The Debye temperature and maximum zone-centre phonon frequency without LO shift shown here for 15 crystals that contain aluminium were obtained by calculation, with PET-OMAD-S as the method and UPET 0.3.1 as the program.

| crystal | elastic Debye temperature (K) | max. phonon at Γ, no LO shift (cm⁻¹) |
|---|---|---|
| LaSc2AlN4 (P2/m) | 560.44 | 657.64 |
| AlGa4P4N (R3m) | 422.26 | 577.07 |
| Al4SbAsP2 (Cm) | 384.05 | 423.36 |
| NbAl2Ru (I-4m2) | 383.94 | 369.47 |
| AlGa3InP5 (R3m) | 379.77 | 439.18 |
| Zn2AlCuS4 (I-42m) | 370.54 | 425.94 |
| LaAlSi (I4_1md) | 356.37 | 411.61 |
| AlCuPt2 (P4/mmm) | 335.62 | 259.66 |
| ScZnAlPd (F-43m) | 315.49 | 266.36 |
| Al2GaSb2P (Cm) | 303.48 | 399.89 |
| LiAlAg2 (Heusler) | 295.57 | 366.25 |
| AlGaSbAs (C2/m) | 278.62 | 201.65 |
| AlGa2In3As6 (P31m) | 267.66 | 322.88 |
| AlGa3Sb4 (P-4m2) | 245.29 | 326.22 |
| AlGa2InSb4 (Pmm2) | 228.08 | 316.90 |

- On the whole, crystals with a higher maximum zone-centre phonon frequency without LO shift also have a higher Debye temperature, though the pattern is not without exceptions.
- One exception is AlGa3Sb4 compared with AlCuPt2. Although the maximum zone-centre phonon frequency without LO shift of AlGa3Sb4 is higher, at 326.22 cm⁻¹ against 259.66 cm⁻¹, its Debye temperature of 245.29 K is lower than the 335.62 K of AlCuPt2.
- Grouping by whether they contain antimony, we find a mean Debye temperature of 287.90 K for the 5 that do and 368.77 K for those that do not.

A calculation of this kind does not establish that each crystal can be made, and some of these are known only on paper.